Here the calculated maximum gap near the Fermi level and maximum atomic spin moment are shown for 10 point defects in crystals that contain sulfur. The values come from WC calculations carried out in SIESTA 5.4.2. The crystal structures used here were relaxed beforehand with PBEsol.

```
crystal    crystal structure                                                              defect  max. gap near the Fermi level (eV)  max. spin moment of an atom (μB)
ZrSO                   P2_13                                           N-doped, cell of 24 atoms                                 1.7                              0.57
LiAlS2                  P3m1                                        Al vacancy, cell of 35 atoms                                 1.4                              0.45
In2SeS                     –                                   As-doped, sheet, cell of 32 atoms                                 1.2                              0.39
AlGaAg2S4                I-4                                  Ag-on-S antisite, cell of 32 atoms                                 1.1                              0.19
Sr2GeS4               P2_1/m                                          Lu-doped, cell of 28 atoms                                 1.1                              0.21
Cd5SeS4                   Cm                                          Mn-doped, cell of 30 atoms                                 0.7                              4.32
NaCrS2                  R-3m  Cl-doped, −3% biaxial strain in the (0001) plane, cell of 28 atoms                                 0.7                              2.87
CdS                 wurtzite                                          Sb-doped, cell of 36 atoms                                 0.6                              0.41
Cd4TeSeS2                R3m                 Cd vacancy (next to 1 S and 3 Se), cell of 31 atoms                                 0.6                              0.05
CrAuS2                  R-3m                                 Cr-on-Au antisite, cell of 32 atoms                                 0.2                              4.12
```

The two ends of the maximum atomic spin moment column are Mn-doped Cd5SeS4, whose value of 4.32 μB is the largest, and the Cd vacancy in Cd4TeSeS2, whose value of 0.05 μB is the smallest. There is no clear connection here between the maximum gap near the Fermi level and the maximum atomic spin moment.